# Table of density and volume per atom for crystals of space group P6_3cm

Here we look at 6 crystals of space group P6_3cm. Their density and volume per atom were calculated with PBEsol in VASP and are given in the table.

```
crystal  density (g/cm³)  volume per atom (Å³)
Ag3As               9.34                17.720
BaMnO3              5.84                13.657
Li8SnO6             3.01                 9.940
Li8TiO6             2.32                 9.526
Li8GeO6             2.67                 9.296
Li8SiO6             2.23                 8.933
```

On the whole, the density goes up with the volume per atom: where the volume per atom is larger, the density tends to be higher too. The tendency does not hold everywhere. Compare Li8TiO6 and Li8GeO6: the volume per atom is 9.526 Å³ for Li8TiO6 and 9.296 Å³ for Li8GeO6, while the density is 2.32 g/cm³ for Li8TiO6 and 2.67 g/cm³ for Li8GeO6, so the density of Li8TiO6 is lower. Density is the mean atomic mass divided by the volume per atom. With the mass in u and the volume in Å³, multiplying the ratio by 1.6605 gives the density in g/cm³. Ag3As has the highest density here, 9.34 g/cm³, while Li8SiO6 has the lowest density, 2.23 g/cm³. Replacing one element by heavier members of its group, Li8SiO6 2.23 g/cm³, Li8GeO6 2.67 g/cm³, Li8SnO6 3.01 g/cm³, raises the density each time.